## Crystals that contain strontium compared by mean nearest-neighbour distance, maximum zone-centre phonon frequency without LO shift and formation energy

Each row gives one of 9 crystals that contain strontium. The columns hold the mean nearest-neighbour distance, maximum zone-centre phonon frequency without LO shift and formation energy, as calculated with MACE-MPA-0 in MACE 0.3.16. Some of these crystals exist only on paper. The calculations do not tell which of them can be made.

<table>
<tr><th>crystal</th><th>structure</th><th>mean nearest-neighbour distance (Å)</th><th>max. phonon at Γ, no LO shift (cm⁻¹)</th><th>formation energy (eV/atom)</th></tr>
<tr><td>SrNb2O6</td><td>P4/mmm</td><td>2.0762</td><td>854.0</td><td>−2.912</td></tr>
<tr><td>Sr2NbAlO6</td><td>I4/m</td><td>2.0948</td><td>792.4</td><td>−3.110</td></tr>
<tr><td>SrCd</td><td>CsCl type</td><td>3.5329</td><td>90.5</td><td>−0.336</td></tr>
<tr><td>Sr2PtSeO6</td><td>I4/m</td><td>2.1516</td><td>520.8</td><td>−1.642</td></tr>
<tr><td>Sr3Ti2SnO9</td><td>P4/mmm</td><td>2.1363</td><td>750.6</td><td>−2.967</td></tr>
<tr><td>Ba2SrSn3O9</td><td>Cmmm</td><td>2.2445</td><td>694.6</td><td>−2.332</td></tr>
<tr><td>SrZrO2</td><td>R3m</td><td>2.1642</td><td>475.4</td><td>−2.602</td></tr>
<tr><td>SrCaNi4As4</td><td>C2/m</td><td>2.5107</td><td>211.7</td><td>−0.664</td></tr>
<tr><td>SrPbO3</td><td>P3m1</td><td>2.3089</td><td>487.8</td><td>−1.689</td></tr>
</table>

- A larger mean nearest-neighbour distance usually goes with a higher formation energy here. This is a tendency, not a strict rule.
- Compare Ba2SrSn3O9 with Sr2PtSeO6. The mean nearest-neighbour distance of Ba2SrSn3O9 is larger, at 2.2445 Å versus 2.1516 Å. Its formation energy, at −2.332 eV/atom versus −1.642 eV/atom, is lower all the same.
- Of all entries, SrCd shows the highest formation energy (−0.336 eV/atom). The lowest formation energy belongs to Sr2NbAlO6 (−3.110 eV/atom).
- A similar mean nearest-neighbour distance does not mean a similar formation energy. Sr2PtSeO6 has 2.1516 Å and −1.642 eV/atom, while Sr3Ti2SnO9 has 2.1363 Å and −2.967 eV/atom.